Crystals of space group I-4m2 that contain selenium, minimum direct gaps

The numbers in this table are calculated, not measured: minimum direct gaps for 8 crystals of space group I-4m2 that contain selenium, from PBE0 runs in VASP. All geometries had been relaxed with PBE before this step. Mean atomic mass comes straight from the formula, not from the calculations.

```
crystal,mean atomic mass (u),minimum direct gap (eV)
BeCd2Se2S,70.64,2.8
MgCd2Se2S,73.19,2.9
ZnCd2Se2S,80.03,2.4
Zn5Te3Se2,86.76,2.4
Cd2HgSe2S,102.57,1.6
Cd2PbSe2S,103.67,2.4
Cd5Te3Se2,110.28,1.8
Hg5Te3Se2,154.37,0.4
```

The minimum direct gap runs from 0.4 eV for Hg5Te3Se2 up to 2.9 eV for MgCd2Se2S. Minimum direct gap and mean atomic mass tend to move in opposite directions here: where the minimum direct gap is larger, the mean atomic mass is mostly lower.

Not every pair follows it. For MgCd2Se2S the minimum direct gap is 2.9 eV and for BeCd2Se2S it is 2.8 eV, but the mean atomic mass of MgCd2Se2S (73.19 u) is higher than that of BeCd2Se2S (70.64 u). The 5 crystals that contain sulfur have a mean minimum direct gap of 2.4 eV. For the others the mean is 1.5 eV. Down the group the minimum direct gap goes down step by step, as Zn5Te3Se2 2.4 eV, Cd5Te3Se2 1.8 eV, Hg5Te3Se2 0.4 eV shows.